# Calculated work function and density of states near the Fermi level for sheets that contain niobium

Here are 6 sheets that contain niobium. The work function and density of states near the Fermi level in each row come from PBEsol calculations run in VASP. All structures were first relaxed with PBE. The calculations here then started from them.

| crystal | work function (eV) | DOS within 0.2 eV of the Fermi level (states/eV per atom) |
|---|---|---|
| TaNbMo2Se8 | 5.5 | 0.61 |
| TaNb2S6 | 5.4 | 0.50 |
| TaNb2O6 | 5.4 | 0.18 |
| NbTe2 | 5.1 | 0.63 |
| TaNb2Se6 | 5.0 | 0.64 |
| TaNb2Te6 | 4.7 | 0.67 |

Crystals with a higher density of states near the Fermi level mostly have a smaller work function. TaNbMo2Se8 and TaNb2O6 go against this. TaNbMo2Se8 has the higher density of states near the Fermi level, 0.61 states/eV per atom to 0.18 states/eV per atom, while its work function of 5.5 eV is larger than the 5.4 eV of TaNb2O6. The density of states near the Fermi level ranges from 0.18 states/eV per atom for TaNb2O6 up to 0.67 states/eV per atom for TaNb2Te6.